For 12 crystals that contain gold, the elastic constant C12, elastic constant C13, mean nearest-neighbour distance and transverse speed of sound were calculated with PET-OMat-S, using UPET, and are collected in the table.

| crystal | structure | C12 (GPa) | C13 (GPa) | mean nearest-neighbour distance (Å) | transverse speed of sound (km/s) |
|---|---|---|---|---|---|
| PrCdAu | P6_3/mmc | 76 | 39.27 | 3.01 | 1.4 |
| In4Au3Sn2 | P3m1 | 33 | 31.82 | 2.90 | 1.3 |
| Ag2Au3Pd4Sn3 | P-3m1 | 92 | 84.08 | 2.80 | 1.0 |
| CuAuSn2 | P-31m | 46 | 46.07 | 2.74 | 1.9 |
| InCuAuBi | P3m1 | 66 | 53.47 | 2.72 | 1.3 |
| ZnAgAuGeTe4 | I-4 | 38 | 35.94 | 2.70 | 1.6 |
| InNiAuSn | P3m1 | 75 | 58.73 | 2.65 | 1.7 |
| Ni3CuAu2Sn6 | P-3m1 | 74 | 65.76 | 2.61 | 2.0 |
| Mn2NiAu | P4/mmm | 118 | 141.69 | 2.60 | 2.1 |
| NiCu2AuSn2 | I4mm | 80 | 91.71 | 2.59 | 1.8 |
| Co5AuSn6 | P-3m1 | 65 | 97.38 | 2.56 | 2.0 |
| Ni3Au | R-3m | 158 | 116.38 | 2.50 | 2.2 |

In general, the mean nearest-neighbour distance is smaller where the elastic constant C13 is higher. An exception is seen for Ag2Au3Pd4Sn3 and ZnAgAuGeTe4: Ag2Au3Pd4Sn3 has the higher elastic constant C13 of the two (84.08 GPa against 35.94 GPa), yet its mean nearest-neighbour distance is larger (2.80 Å against 2.70 Å). Against the tendency as well, a mean nearest-neighbour distance of 2.60 Å is computed for Mn2NiAu, which is larger than the 2.56 Å of Co5AuSn6, although the elastic constant C13 of Mn2NiAu (141.69 GPa) is higher than that of Co5AuSn6 (97.38 GPa). Of the listed crystals, Mn2NiAu has the highest elastic constant C13, at 141.69 GPa, and In4Au3Sn2 the lowest, at 31.82 GPa. Some of these crystals exist only on paper, and whether all of them can be made is not shown by calculations of this kind.